Calculated values of the formation energy and density of states near the Fermi level for 17 crystals of space group R-3m are summarized below. The calculations used PBEsol as implemented in VASP.

<table>
<tr><th>crystal</th><th>formation energy (eV/atom)</th><th>DOS within 0.2 eV of the Fermi level (states/eV per atom)</th></tr>
<tr><td>Hf2Ti3CN4</td><td>-1.7423</td><td>0.360</td></tr>
<tr><td>AgAu</td><td>-0.0459</td><td>0.273</td></tr>
<tr><td>Nb4CN3</td><td>-1.0823</td><td>0.418</td></tr>
<tr><td>Nb5C2N3</td><td>-1.0044</td><td>0.433</td></tr>
<tr><td>Mn4Cu</td><td>0.0733</td><td>1.072</td></tr>
<tr><td>NiPdSi4</td><td>-0.3454</td><td>0.338</td></tr>
<tr><td>Fe3Mo3Sn2</td><td>0.1690</td><td>0.812</td></tr>
<tr><td>ZrNbH4</td><td>-0.4905</td><td>0.344</td></tr>
<tr><td>Na6ZnGa2</td><td>0.0105</td><td>0.404</td></tr>
<tr><td>Li2Mg4CoAu</td><td>-0.1758</td><td>0.529</td></tr>
<tr><td>CuRu</td><td>0.3081</td><td>1.106</td></tr>
<tr><td>Rb3Y2P3</td><td>-0.4245</td><td>0.516</td></tr>
<tr><td>Hf5B4N</td><td>-0.7808</td><td>0.367</td></tr>
<tr><td>Sc2GeTe</td><td>-1.0676</td><td>0.195</td></tr>
<tr><td>NiCu4</td><td>-0.0004</td><td>0.471</td></tr>
<tr><td>InCuTe2</td><td>-0.1224</td><td>0.608</td></tr>
<tr><td>CoCu4Pt</td><td>0.5505</td><td>1.111</td></tr>
</table>

As a rule, though not without exceptions, the crystals with the higher formation energies also show the higher densities of states near the Fermi level. AgAu runs against this trend. Its formation energy is higher than that of Nb5C2N3 (-0.0459 eV/atom against -1.0044 eV/atom), yet its density of states near the Fermi level is lower (0.273 states/eV per atom against 0.433 states/eV per atom). The density of states near the Fermi level ranges from 0.195 states/eV per atom for Sc2GeTe to 1.111 states/eV per atom for CoCu4Pt. Averaged over the 5 crystals that contain copper, the density of states near the Fermi level is 0.874 states/eV per atom. For the remaining crystals, the average is 0.416 states/eV per atom.